**Band gap, ionisation energy, surface energy and electron affinity for a set of films that contain mercury**

For 8 films that contain mercury I computed band gap, ionisation energy, surface energy and electron affinity at the PBE level in the unnamed code. The table gives the values.

```
crystal             crystal structure    film  band gap (eV)  ionisation energy (eV)  surface energy (J/m²)  electron affinity (eV)
ZnCdHgTe3(010)                   Imm2  11.4 Å            0.9                     5.1                    0.2                    4.17
Cd2HgTe2Se(010)                  Imm2   6.9 Å            1.1                     5.2                    0.2                    4.16
CdHg4TeSe4(010)                  Imm2   9.0 Å            0.6                     5.2                    0.1                    4.68
MgHgTeSe(11-20)                   R3m  13.5 Å            1.0                     5.3                    0.2                    4.26
HgSnCO(11-20)                     R3m  14.5 Å            0.2                     5.3                    0.9                    5.07
Mg2ZnHgO4(010)                   Amm2  15.9 Å            0.5                     5.6                    0.7                    5.09
Cd3Hg2Se2S3(11-20)                R3m   6.4 Å            1.2                     5.6                    0.3                    4.44
Mg3HgSeS3(11-20)                 P3m1   8.3 Å            2.0                     6.1                    0.4                    4.05
```

Of all the crystals, HgSnCO(11-20) has the highest surface energy, at 0.9 J/m², and CdHg4TeSe4(010) has the lowest, at 0.1 J/m². In most cases I see a higher surface energy go along with a higher ionisation energy.

Cd3Hg2Se2S3(11-20) and HgSnCO(11-20) are an exception. Cd3Hg2Se2S3(11-20) has the higher ionisation energy (5.6 eV against 5.3 eV). Yet its surface energy is lower, at 0.3 J/m² against 0.9 J/m². I separated the 4 crystals that contain tellurium from the rest. Their mean surface energy is 0.2 J/m², that of the rest 0.6 J/m².